Volume per atom and density of elemental crystals

Using the unnamed code with PBE, I obtained volume per atom and density for 14 elemental crystals. These are listed in the table.

```
crystal  structure  volume per atom (Å³)  density (g/cm³)
K             Imma                  78.5             0.83
Bi            P2/m                  35.0             9.93
Y             Fmmm                  33.6             4.39
Sn          P6_422                  33.0             5.98
Se         diamond                  31.8             4.13
Cd           Pm-3m                  26.9             6.94
Ag            Ia-3                  25.1             7.13
Ge            Pccn                  22.4             5.39
Li          I4/mmm                  20.2             0.57
Al            Pnma                  17.9             2.51
Ti             bcc                  17.2             4.61
P            P-6c2                  16.5             3.12
Cu             bcc                  12.0             8.79
Be             bcc                   7.8             1.91
```

The volume per atom and the density do not appear to be related in any clear way here. I compute the density as mean atomic mass over volume per atom. For mass in u and volume in Å³, the factor 1.6605 converts the result to g/cm³. The largest value of volume per atom in this set, 78.5 Å³, is that of K. The smallest, 7.8 Å³, is that of Be.